Calculated mean nearest-neighbour distance and longitudinal speed of sound for crystals that contain zinc

We calculate the mean nearest-neighbour distance and longitudinal speed of sound of 10 crystals that contain zinc with MACE-MPA-0, running MACE, and collect the results in this table.

| crystal | structure | mean nearest-neighbour distance (Å) | longitudinal speed of sound (km/s) |
|---|---|---|---|
| Zn4CuO5 | Imm2 | 1.9930 | 5.50 |
| ZnCdO2 | P3m1 | 2.0484 | 4.86 |
| MgZnCd2O4 | P1 | 2.0516 | 5.09 |
| LaZn2SbO6 | R-3 | 2.0591 | 5.70 |
| ZnAg2SnO4 | C2/m | 2.1080 | 4.73 |
| Ba4ZnCu2HgO8 | I4/mmm | 2.1376 | 3.96 |
| MgZnCd2S2O2 | Amm2 | 2.1522 | 4.77 |
| MnZnPd4 | P2_1/m | 2.6294 | 4.45 |
| Zn3Ag3GeSn | Pm | 2.7783 | 2.84 |
| Mg2ZnPd | P4/mmm | 2.7920 | 4.38 |

The data show a tendency for the mean nearest-neighbour distance to fall as the longitudinal speed of sound rises, so crystals with a higher longitudinal speed of sound mostly show a smaller mean nearest-neighbour distance. Compare LaZn2SbO6 with ZnCdO2: LaZn2SbO6 has a higher longitudinal speed of sound (5.70 km/s against 4.86 km/s), and still its mean nearest-neighbour distance is larger (2.0591 Å against 2.0484 Å). One more exception comes from MnZnPd4 and Ba4ZnCu2HgO8. Although MnZnPd4 has the higher longitudinal speed of sound, 4.45 km/s compared with 3.96 km/s, its mean nearest-neighbour distance of 2.6294 Å is larger than the 2.1376 Å of Ba4ZnCu2HgO8.